This entry collects calculated values of the density, Fermi velocity and density of states near the Fermi level for 8 crystals of two elements. All calculations were carried out in the unnamed plane-wave code at the HSE12 level.

```json
[
  {"crystal": "PtRh (P4/nmm)", "density (g/cm³)": 17.345, "mean Fermi velocity (×10⁵ m/s)": 5.698, "DOS within 0.2 eV of the Fermi level (states/eV per atom)": 0.829},
  {"crystal": "TiPd (Pmma)", "density (g/cm³)": 8.368, "mean Fermi velocity (×10⁵ m/s)": 4.227, "DOS within 0.2 eV of the Fermi level (states/eV per atom)": 0.713},
  {"crystal": "PtRu (P4/nmm)", "density (g/cm³)": 17.468, "mean Fermi velocity (×10⁵ m/s)": 8.460, "DOS within 0.2 eV of the Fermi level (states/eV per atom)": 0.514},
  {"crystal": "NbS (NiAs type)", "density (g/cm³)": 6.824, "mean Fermi velocity (×10⁵ m/s)": 7.514, "DOS within 0.2 eV of the Fermi level (states/eV per atom)": 0.475},
  {"crystal": "AgPt (P4/nmm)", "density (g/cm³)": 15.537, "mean Fermi velocity (×10⁵ m/s)": 9.504, "DOS within 0.2 eV of the Fermi level (states/eV per atom)": 0.358},
  {"crystal": "NbRh3 (Cu3Au type)", "density (g/cm³)": 11.793, "mean Fermi velocity (×10⁵ m/s)": 7.523, "DOS within 0.2 eV of the Fermi level (states/eV per atom)": 0.310},
  {"crystal": "AuSn (NiAs type)", "density (g/cm³)": 11.455, "mean Fermi velocity (×10⁵ m/s)": 12.057, "DOS within 0.2 eV of the Fermi level (states/eV per atom)": 0.302},
  {"crystal": "TaC (rock salt)", "density (g/cm³)": 14.597, "mean Fermi velocity (×10⁵ m/s)": 12.701, "DOS within 0.2 eV of the Fermi level (states/eV per atom)": 0.236}
]
```

A tendency can be seen for the Fermi velocity to be lower in those crystals whose density of states near the Fermi level is higher. An exception is PtRh compared with TiPd: its density of states near the Fermi level is higher, 0.829 states/eV per atom against 0.713 states/eV per atom, yet its Fermi velocity, 5.698 ×10⁵ m/s, is higher than the 4.227 ×10⁵ m/s of TiPd. At the upper end of the density of states near the Fermi level values stands PtRh, with 0.829 states/eV per atom. At the lower end stands TaC, with 0.236 states/eV per atom.